## The minimum direct gap, mean nearest-neighbour distance and electron affinity of films that contain gallium, calculated

The table gives minimum direct gap, mean nearest-neighbour distance and electron affinity for 10 films that contain gallium, calculated with PBE in CP2K 2026.2.

| crystal | crystal structure | film | minimum direct gap (eV) | mean nearest-neighbour distance (Å) | electron affinity (eV) |
|---|---|---|---|---|---|
| ScAlGa2O6(100) | – | 12 Å, Sc at the surface | 3.24 | 1.8756 | 3.292 |
| AlGa2InO6(100) | – | 12 Å, In at the surface | 2.19 | 1.8845 | 4.421 |
| Ga2O3(0001) | R-3c | 6.7 Å | 2.83 | 1.8948 | 4.424 |
| AlGaAsN(11-20) | P3m1 | 7.0 Å | 0.87 | 2.0343 | 4.016 |
| Al2GaP2N(100) | I-4m2 | 3.7 Å | 1.55 | 2.0781 | 3.561 |
| ScAlGaN3(010) | Imm2 | 8.8 Å | 1.96 | 2.0894 | 2.612 |
| Sc2GaN3(010) | Immm | 4.5 Å | 1.48 | 2.1423 | 2.678 |
| GaCuSe2(110) | I-42d | 5.9 Å | 0.98 | 2.4037 | 4.636 |
| GaInAsP(11-20) | R3m | 4.1 Å | 1.91 | 2.4237 | 3.525 |
| Ga2SbAs(11-20) | R3m | 8.3 Å | 0.85 | 2.5378 | 3.846 |

The minimum direct gap ranges from 0.85 eV for Ga2SbAs(11-20) to 3.24 eV for ScAlGa2O6(100). As a rule, though with exceptions, a crystal with a larger mean nearest-neighbour distance here has a smaller minimum direct gap. GaInAsP(11-20) and AlGaAsN(11-20) are an exception. The mean nearest-neighbour distance of GaInAsP(11-20), 2.4237 Å, exceeds that of AlGaAsN(11-20), 2.0343 Å, yet the minimum direct gap of GaInAsP(11-20) is larger: 1.91 eV against 0.87 eV. Taking the 3 crystals that contain oxygen, the minimum direct gap averages 2.75 eV, against 1.37 eV for the remainder. The mean nearest-neighbour distance hardly differs between ScAlGa2O6(100) and AlGa2InO6(100), 1.8756 Å and 1.8845 Å. Their minimum direct gap does: 3.24 eV and 2.19 eV.